The rows hold 10 crystals of two elements. Their band gaps are calculated values, obtained with r2SCAN in Quantum ESPRESSO. PBEsol was used for the relaxation that preceded these calculations. Mean atomic mass comes from the formula alone, not from the calculations.

```
crystal    structure  band gap (eV)  mean atomic mass (u)
AgI         wurtzite           1.79                117.39
CuI      zinc blende           1.78                 95.22
Ru2P            Pnma           0.00                 77.70
HfO2        fluorite           3.98                 70.16
CoCu            R-3m           0.00                 61.24
CaCl2           Pnnm           6.19                 36.99
CoF2          rutile           1.36                 32.31
TiO2        I4_1/amd           2.68                 26.62
LiF         wurtzite           8.53                 12.97
BN           WC type           0.00                 12.41
```

No clear link between band gap and mean atomic mass appears here.